The values of maximum atomic spin moment and density of states near the Fermi level shown here for 15 point defects in crystals that contain oxygen were obtained from calculations with HSE06, run in the unnamed plane-wave code. All crystals were first relaxed with r2SCAN, and the calculations were then performed on the relaxed structures.

```
crystal       crystal structure                               defect  max. spin moment of an atom (μB)  DOS within 0.4 eV of the Fermi level (states/eV per atom)
Sr2AlMoO6                 Fm-3m         Sr vacancy, cell of 39 atoms                               0.3                                                       0.19
ScMnAsO                  P4/nmm         Mn vacancy, cell of 31 atoms                               4.2                                                       0.18
CaRuPb2O6                   R-3  Ca-on-Pb antisite, cell of 30 atoms                               1.7                                                       0.12
Mn2ZnO6                   P-31m         Mn vacancy, cell of 26 atoms                               2.7                                                       0.11
CrAg2O2                   P-3m1          O vacancy, cell of 34 atoms                               2.6                                                       0.09
RuBi6O12                    R-3         Bi vacancy, cell of 37 atoms                               0.5                                                       0.09
Al2NiO4                  spinel           Zn-doped, cell of 56 atoms                               1.9                                                       0.05
MoSnO4                   I4_1md           Ta-doped, cell of 24 atoms                               1.8                                                       0.03
Ba4LaRu3O12                C2/m           Fe-doped, cell of 40 atoms                               1.8                                                       0.02
BaFeO3                 P6_3/mmc           Co-doped, cell of 30 atoms                               4.0                                                       0.01
V2O3                       R-3c            S-doped, cell of 40 atoms                               1.7                                                       0.01
Sr2Fe2Se2OF2             I4/mmm         Fe vacancy, cell of 35 atoms                               3.9                                                       0.00
VO2                    P4_2/mnm           Sn-doped, cell of 24 atoms                               0.9                                                       0.00
SrCuO2                   P4/mmm           Cr-doped, cell of 32 atoms                               3.1                                                       0.00
BaRu2O6                   P-31m           Fe-doped, cell of 27 atoms                               2.7                                                       0.00
```

The density of states near the Fermi level and the maximum atomic spin moment vary largely independently of one another across the table. Averaged over the 3 crystals that contain barium, the density of states near the Fermi level is 0.01 states/eV per atom, while the remaining crystals average 0.07 states/eV per atom.